Films with (001) faces, computed work function and density of states near the Fermi level

This table holds work function and density of states near the Fermi level for 11 films with (001) faces, all calculated in VASP at the PBEsol level.

| crystal | crystal structure | film | work function (eV) | DOS within 0.2 eV of the Fermi level (states/eV per atom) |
|---|---|---|---|---|
| Hf3Nb2C5(001) | – | 12 Å, Nb at the surface | 3.787 | 0.17 |
| Zr2TaC3(001) | I4/mmm | 20.6 Å | 3.418 | 0.23 |
| MoGe2(001) | Pnma | 17.1 Å | 4.001 | 0.31 |
| MgAl4(001) | C2/m | 6.2 Å | 4.285 | 0.45 |
| WP(001) | Pnma | 12.5 Å | 4.879 | 0.51 |
| Ta3V2C5(001) | Immm | 23.0 Å | 4.187 | 0.52 |
| VC(001) | – | 8 Å, V at the surface | 4.274 | 0.60 |
| NbAl12(001) | Im-3 | 3.8 Å | 4.286 | 0.71 |
| TiSi(001) | Pnma | 12.4 Å | 4.122 | 0.78 |
| WMo(001) | Pmmm | 4.4 Å | 4.585 | 1.01 |
| Pt4Ru(001) | Immm | 20.7 Å | 5.059 | 1.17 |

- The largest work function in the table belongs to Pt4Ru(001) (5.059 eV), the smallest to Zr2TaC3(001) (3.418 eV).
- Work function and density of states near the Fermi level tend to rise together: where work function is larger, density of states near the Fermi level is usually higher.
- Compare WP(001) and TiSi(001): work function is 4.879 eV and 4.122 eV, density of states near the Fermi level is 0.51 states/eV per atom and 0.78 states/eV per atom. So WP(001) has the larger work function but the lower density of states near the Fermi level.
- Averaged over the 4 crystals that contain carbon, work function is 3.917 eV. Over the remaining crystals it is 4.460 eV.